The formation energy, density and mean nearest-neighbour distance of 12 crystals that contain palladium have been calculated with MACE-MPA-0, using MACE. The results are collected in the following table.

```
crystal	formation energy (eV/atom)	density (g/cm³)	mean nearest-neighbour distance (Å)
Pd3Ir (Cu3Au type)	0.1503	14.2	2.77
Hf2Pd (I4/mmm)	-0.5318	13.2	2.89
PdPtGe2 (P4mm)	-0.3795	11.6	2.55
NiPd3Pt2Si3 (Pm)	-0.6650	11.2	2.40
PdPtSiGe (P2_1/m)	-0.5460	10.6	2.47
Ni5Pd3 (I4/mmm)	0.0511	10.0	2.61
NiPdGe (P4/nmm)	-0.4555	9.4	2.43
Co3PdSi3Ge (R3)	-0.4216	7.7	2.35
PdIrRuSi6 (P3m1)	-0.3409	6.7	2.45
BaPd2P2 (P4/mmm)	-0.8096	6.5	2.66
TiPdSi (P4/nmm)	-0.4429	6.5	2.59
Cs2PdI6 (I4/mmm)	-0.9565	4.6	3.02
```

The formation energy does not follow the mean nearest-neighbour distance in any clear way here. The mean nearest-neighbour distance ranges from 2.35 Å for Co3PdSi3Ge to 3.02 Å for Cs2PdI6.